Elastic constant C44, Poisson's ratio, elastic constant C12 and elastic constant C13 across crystals of space group I4_1md, computed values

For 13 crystals of space group I4_1md we computed the elastic constant C44, Poisson's ratio, elastic constant C12 and elastic constant C13 with MACE-MPA-0 in MACE, and the results are collected in the table.

| crystal | C44 (GPa) | Poisson's ratio | C12 (GPa) | C13 (GPa) |
|---|---|---|---|---|
| W2Si3Ge | 165 | 0.23 | 102.84 | 136.5 |
| TiSiO4 | 156 | 0.26 | 33.45 | 173.9 |
| VS | 83 | 0.27 | 125.44 | 94.5 |
| NbAs | 94 | 0.27 | 144.81 | 115.6 |
| NbP | 98 | 0.27 | 145.95 | 127.8 |
| VSiO4 | 139 | 0.28 | 71.59 | 176.1 |
| TiS | 78 | 0.29 | 138.21 | 105.3 |
| NbN | 158 | 0.30 | 225.61 | 218.8 |
| HfVO4 | 87 | 0.31 | 52.72 | 140.3 |
| Ba2Te3 | 9 | 0.31 | 4.45 | 17.4 |
| TiRuO4 | 86 | 0.35 | 86.03 | 173.7 |
| LaTiSi | 28 | 0.35 | 61.78 | 64.2 |
| Ba2O3 | 8 | 0.37 | 22.82 | 51.3 |

A lower elastic constant C44 is usually found in the crystals with a higher Poisson's ratio, although not in every case. The tendency does not hold for NbN and VS. The Poisson's ratio of NbN is higher, 0.30 compared with 0.27, but its elastic constant C44, 158 GPa, is higher than that of VS, 83 GPa. In the Poisson's ratio column the two ends are Ba2O3 and W2Si3Ge: Ba2O3 has the highest Poisson's ratio with 0.37, and W2Si3Ge the lowest Poisson's ratio with 0.23.